For this report, 7 crystals of space group P3m1 that contain nitrogen were studied. Their density and mean nearest-neighbour distance, as calculated with PBE in VASP, are shown in the table. The mean atomic mass does not come from the calculations, since it is fixed by the chemical formula.

```
crystal     density (g/cm³)  mean nearest-neighbour distance (Å)  mean atomic mass (u)
HfW2MoN4             13.700                                 2.20                  87.3
Zr2HfTaN4            10.670                                 2.25                  74.7
ZrTaCN               10.583                                 2.24                  74.5
Zr3Hf2TaN6           10.576                                 2.26                  74.6
Zr3Hf2NbN6            9.530                                 2.26                  67.3
Zr3Hf2VN6             9.268                                 2.24                  63.8
Ga4PN3                5.299                                 2.02                  44.0
```

No clear tendency links the mean nearest-neighbour distance to the mean atomic mass in these results.

The volumes from PBE are usually slightly above the measured ones, so the calculated densities are slightly below them.